**Mean nearest-neighbour distance, work function and surface energy of films that contain titanium**

This table holds 9 films that contain titanium. For each one it gives the mean nearest-neighbour distance, work function and surface energy, as calculated with LDA in Quantum ESPRESSO.

<table>
<tr><th>crystal</th><th>crystal structure</th><th>film</th><th>mean nearest-neighbour distance (Å)</th><th>work function (eV)</th><th>surface energy (J/m²)</th></tr>
<tr><td>TiMo(010)</td><td>Cmmm</td><td>9.2 Å</td><td>2.6143</td><td>4.902</td><td>2.494</td></tr>
<tr><td>TiRu(110)</td><td>CsCl type</td><td>8.6 Å</td><td>2.5528</td><td>4.852</td><td>2.991</td></tr>
<tr><td>TiSi(001)</td><td>Pnma</td><td>9.8 Å</td><td>2.4293</td><td>4.320</td><td>2.852</td></tr>
<tr><td>TiWCN(11-20)</td><td>P3m1</td><td>4.3 Å</td><td>2.0126</td><td>4.319</td><td>3.583</td></tr>
<tr><td>TiMoN2(11-20)</td><td>P-6m2</td><td>8.6 Å</td><td>2.0302</td><td>4.317</td><td>2.624</td></tr>
<tr><td>Ti2N(001)</td><td>I4_1/amd</td><td>6.5 Å</td><td>2.0189</td><td>3.812</td><td>2.311</td></tr>
<tr><td>Ti2O3(0001)</td><td>R-3c</td><td>6.9 Å</td><td>1.8940</td><td>3.408</td><td>2.111</td></tr>
<tr><td>YTiO3(001)</td><td>Pnma</td><td>7.8 Å</td><td>1.9853</td><td>3.275</td><td>1.586</td></tr>
<tr><td>HfTiN2(110)</td><td>P4/mmm</td><td>8.7 Å</td><td>2.0673</td><td>2.640</td><td>1.794</td></tr>
</table>

- The mean nearest-neighbour distance is largest for TiMo(010) (2.6143 Å) and smallest for Ti2O3(0001) (1.8940 Å).
- In most cases, a crystal with a larger mean nearest-neighbour distance also has a larger work function. This is a tendency, not a law.
- Among the departures from this tendency is HfTiN2(110). Its mean nearest-neighbour distance of 2.0673 Å exceeds the 2.0126 Å of TiWCN(11-20), whereas its work function (2.640 eV) is smaller than the 4.319 eV found for TiWCN(11-20).
- Compare TiWCN(11-20) with YTiO3(001). Their mean nearest-neighbour distance is close, 2.0126 Å and 1.9853 Å. But the work function is 4.319 eV for TiWCN(11-20) and 3.275 eV for YTiO3(001).